Calculations with LDA in CP2K gave the density, formation energy and volume per atom of the 7 crystals that contain aluminium in this table.

| crystal | density (g/cm³) | formation energy (eV/atom) | volume per atom (Å³) |
|---|---|---|---|
| Sc3AlN4 (C2/m) | 4.42 | -2.15 | 10.228 |
| LaAl2BiO6 (R32) | 7.83 | -2.97 | 10.556 |
| AlGa3In4N8 (Pm) | 6.43 | -0.56 | 13.038 |
| ScAlIn2N4 (P3m1) | 5.45 | -0.97 | 13.623 |
| Al5AsP3N (R3m) | 2.87 | -0.61 | 18.327 |
| Al2In2SbP3 (Amm2) | 4.26 | -0.29 | 24.272 |
| AlGaIn2Te2Se2 (Pm) | 5.32 | -0.41 | 28.833 |

The formation energy ranges from -2.97 eV/atom for LaAl2BiO6 to -0.29 eV/atom for Al2In2SbP3. As a tendency, the formation energy is higher where the volume per atom is larger. An exception: LaAl2BiO6 has a larger volume per atom than Sc3AlN4 (10.556 Å³ against 10.228 Å³), and still its formation energy of -2.97 eV/atom is lower than that of Sc3AlN4, -2.15 eV/atom.

Calculations of this kind do not show whether all of these crystals can be made, and some exist only on paper.